## Calculated values of formation energy and c-axis product of resistivity and mean free path across crystals of space group P-3m1

Using the unnamed code at the r2SCAN level, we calculated the formation energy and c-axis product of resistivity and mean free path of 10 crystals of space group P-3m1. The results are tabulated below.

\begin{tabular}{lrr}
\hline
crystal & formation energy (eV/atom) & c-axis product of resistivity and mean free path (×10⁻¹⁶ Ω m²) \\
\hline
Al2Ni & -0.31 & 8.9 \\
TiAl & -0.16 & 31.9 \\
TiNb2C3 & -0.83 & 9.1 \\
Nb2VC3 & -0.62 & 8.9 \\
Y3Mg2Al & -0.26 & 18.4 \\
Al3CoNi2 & -0.60 & 7.9 \\
Ti2VC3 & -0.90 & 11.7 \\
Ta3C2 & -0.65 & 14.2 \\
VMoC2 & -0.15 & 7.6 \\
CaAl2Ga2 & -0.23 & 27.6 \\
\hline
\end{tabular}

Sorting by c-axis product of resistivity and mean free path does not bring the formation energy into any recognisable order. For the 5 entries that contain carbon, the mean formation energy comes to -0.63 eV/atom. For all other entries it is -0.31 eV/atom.